# Calculated Poisson's ratio and volume per atom of crystals of space group P4/mmm that contain oxygen

Below are 13 crystals of space group P4/mmm that contain oxygen with their Poisson's ratio and volume per atom. All values come from MACE-MPA-0 calculations run in MACE 0.3.16. Some of these crystals exist only on paper, and calculations of this kind cannot tell whether they can be made.

| crystal | Poisson's ratio | volume per atom (Å³) |
|---|---|---|
| CaAl2PbO6 | 0.2961 | 11.0 |
| Ba2RuSnO6 | 0.2776 | 14.2 |
| Hf3NbO8 | 0.3295 | 10.8 |
| TiPbSeO2 | 0.2828 | 16.7 |
| RbKSb2O6 | 0.1995 | 13.4 |
| BaCdO2 | 0.3024 | 18.0 |
| RbHf2InO6 | 0.2696 | 15.4 |
| ScAlIn2O6 | 0.3292 | 12.0 |
| Sr2NbPbO6 | 0.3042 | 15.4 |
| BaSrNb2O6 | 0.3060 | 13.9 |
| YPbPO | 0.3226 | 20.4 |
| Sr2TiSnO6 | 0.2470 | 13.0 |
| RbLaRu2O6 | 0.3504 | 12.9 |

The highest Poisson's ratio in the table belongs to RbLaRu2O6 (0.3504), the lowest to RbKSb2O6 (0.1995). The Poisson's ratio varies without a clear pattern when the crystals are ordered by volume per atom. With a volume per atom of 13.0 Å³ for Sr2TiSnO6 and 12.9 Å³ for RbLaRu2O6, the two are close in volume per atom, yet their Poisson's ratios differ clearly: 0.2470 against 0.3504.